Table of density of states near the Fermi level, work function, surface energy and maximum atomic spin moment for 7 films that contain nickel. The calculations were done in Quantum ESPRESSO with PBE.

```
crystal        crystal structure    film  DOS within 0.2 eV of the Fermi level (states/eV per atom)  work function (eV)  surface energy (J/m²)  max. spin moment of an atom (μB)
NiCu(110)                   C2/m   7.2 Å                                                      1.261               4.401                    2.0                             0.584
Fe2Ni3(001)                 Immm  12.7 Å                                                      0.973               4.429                    2.3                             2.793
CoNiCu(11-20)               P3m1   6.3 Å                                                      1.146               4.432                    2.1                             1.937
CoNiPd(100)                 I4mm   6.6 Å                                                      1.185               4.455                    1.9                             2.049
Ni2Pd(100)                  Immm   6.6 Å                                                      1.884               4.532                    1.9                             0.889
MnNi3(111)            Cu3Au type   4.1 Å                                                      1.124               4.712                    2.0                             3.597
BeFeNi2(110)              P4/mmm   3.6 Å                                                      0.873               4.752                    2.3                             2.890
```

In most cases the crystal with the higher density of states near the Fermi level has the smaller maximum atomic spin moment. Not every pair follows it. For CoNiPd(100) the density of states near the Fermi level is 1.185 states/eV per atom and for CoNiCu(11-20) it is 1.146 states/eV per atom, but the maximum atomic spin moment of CoNiPd(100) (2.049 μB) is larger than that of CoNiCu(11-20) (1.937 μB). CoNiCu(11-20) and MnNi3(111) have nearly the same density of states near the Fermi level (1.146 states/eV per atom and 1.124 states/eV per atom) but clearly different maximum atomic spin moments: 1.937 μB and 3.597 μB.